Below are the density and minimum direct gap of 11 crystals that contain oxygen. We calculated them with PBE, using CP2K 2026.2. The mean atomic mass is not a calculated result. It follows directly from the formula.

| crystal | structure | density (g/cm³) | minimum direct gap (eV) | mean atomic mass (u) |
|---|---|---|---|---|
| TaBiO4 | I4_1/amd | 7.74 | 3.391 | 75.7 |
| BaSrO2 | P4/mmm | 5.25 | 2.374 | 64.2 |
| NaLaO2 | I4_1/amd | 4.78 | 3.068 | 48.5 |
| Y6TeO12 | R-3 | 5.32 | 2.130 | 44.9 |
| Nb2ZnCdO7 | C2 | 4.79 | 3.238 | 43.2 |
| Ga2O3 | P-3m1 | 5.46 | 2.185 | 37.5 |
| Zr3TiO8 | I-42m | 5.47 | 3.493 | 37.5 |
| YNbSi2O8 | I-4 | 4.93 | 2.606 | 30.5 |
| TiVO3 | R3c | 4.72 | 0.600 | 29.4 |
| Si3SnO8 | R3m | 2.30 | 3.066 | 27.6 |
| MgTi2O5 | Cmcm | 3.54 | 2.851 | 25.0 |

Here mean atomic mass and density mostly rise together. A higher mean atomic mass usually comes with a higher density. NaLaO2 is an exception. Its mean atomic mass is higher than that of Ga2O3 (48.5 u against 37.5 u). Yet its density is lower: 4.78 g/cm³ against 5.46 g/cm³.

Compare NaLaO2 with Ga2O3. The first has heavier atoms but the lower density. The whole reason is the room they take up: 16.840 Å³ per atom, against 11.405 Å³. Density is mean atomic mass over volume per atom. The same happens with BaSrO2 and Zr3TiO8. Of the two, BaSrO2 has the higher mean atomic mass: 64.2 u as against 37.5 u. But the density of BaSrO2 is lower than that of Zr3TiO8, at 5.25 g/cm³ as against 5.47 g/cm³. BaSrO2 has the heavier atoms, yet it is the less dense of the two. The reason is space. Its volume per atom is 20.329 Å³, against 11.381 Å³ for Zr3TiO8. Density is mean atomic mass over volume per atom, so this settles it.